This page collects maximum shift of a host atom and defect formation energy for 17 germanium vacancies. All values come from MACE-MPA-0 calculations in MACE.

```json
[
  {"crystal": "GeSnO4", "crystal structure": "P2_1/c", "defect": "Ge vacancy, cell of 35 atoms", "max. shift of a host atom (Å)": 0.17, "defect formation energy (eV)": 10.8},
  {"crystal": "SiGe2SnO8", "crystal structure": "Imm2", "defect": "Ge vacancy (site 2 of 2), cell of 35 atoms", "max. shift of a host atom (Å)": 0.22, "defect formation energy (eV)": 10.5},
  {"crystal": "Ge3Sn3N8", "crystal structure": "P-6", "defect": "Ge vacancy, cell of 27 atoms", "max. shift of a host atom (Å)": 1.18, "defect formation energy (eV)": 6.3},
  {"crystal": "SiGe5N8", "crystal structure": "F-43m", "defect": "Ge vacancy (4-fold site), cell of 27 atoms", "max. shift of a host atom (Å)": 0.11, "defect formation energy (eV)": 6.0},
  {"crystal": "Si8Ge3Sn", "crystal structure": "P3m1", "defect": "Ge vacancy (site 2 of 3), cell of 35 atoms", "max. shift of a host atom (Å)": 0.34, "defect formation energy (eV)": 2.7},
  {"crystal": "Si3Ge6Sn", "crystal structure": "R3m", "defect": "Ge vacancy (site 4 of 6), cell of 29 atoms", "max. shift of a host atom (Å)": 0.39, "defect formation energy (eV)": 2.3},
  {"crystal": "Ge7Sn", "crystal structure": "P3m1", "defect": "Ge vacancy (site 3 of 7), cell of 31 atoms", "max. shift of a host atom (Å)": 0.40, "defect formation energy (eV)": 2.2},
  {"crystal": "SiGe15", "crystal structure": "Pm", "defect": "Ge vacancy (site 1 of 15), cell of 31 atoms", "max. shift of a host atom (Å)": 0.36, "defect formation energy (eV)": 1.9},
  {"crystal": "Si7Ge9", "crystal structure": "Pm", "defect": "Ge vacancy (site 5 of 9), cell of 31 atoms", "max. shift of a host atom (Å)": 0.34, "defect formation energy (eV)": 1.9},
  {"crystal": "SiGe7", "crystal structure": "R3m", "defect": "Ge vacancy (site 3 of 7), cell of 31 atoms", "max. shift of a host atom (Å)": 0.38, "defect formation energy (eV)": 1.7},
  {"crystal": "TaGe2", "crystal structure": "P6_222", "defect": "Ge vacancy, cell of 26 atoms", "max. shift of a host atom (Å)": 0.26, "defect formation energy (eV)": 1.1},
  {"crystal": "GeSn", "crystal structure": "wurtzite", "defect": "Ge vacancy, cell of 35 atoms", "max. shift of a host atom (Å)": 0.38, "defect formation energy (eV)": 1.0},
  {"crystal": "Pt2SiGe", "crystal structure": "Pmc2_1", "defect": "Ge vacancy, cell of 31 atoms", "max. shift of a host atom (Å)": 0.16, "defect formation energy (eV)": 0.9},
  {"crystal": "Ge5Sn3", "crystal structure": "Amm2", "defect": "Ge vacancy (site 3 of 4), cell of 31 atoms", "max. shift of a host atom (Å)": 0.53, "defect formation energy (eV)": 0.9},
  {"crystal": "Si6Ge3Sn2C", "crystal structure": "P1", "defect": "Ge vacancy (next to 1 C), cell of 35 atoms", "max. shift of a host atom (Å)": 0.53, "defect formation energy (eV)": 0.8},
  {"crystal": "Pt8Si5Ge3", "crystal structure": "Pm", "defect": "Ge vacancy (next to 1 Ge, 6 Pt and 1 Si), cell of 31 atoms", "max. shift of a host atom (Å)": 0.17, "defect formation energy (eV)": 0.7},
  {"crystal": "RhGe", "crystal structure": "P2_13", "defect": "Ge vacancy, cell of 31 atoms", "max. shift of a host atom (Å)": 0.25, "defect formation energy (eV)": 0.2}
]
```

For defect formation energy, the values run between 0.2 eV for the Ge vacancy in RhGe and 10.8 eV for the Ge vacancy in GeSnO4. In this table, maximum shift of a host atom and defect formation energy show no clear relation.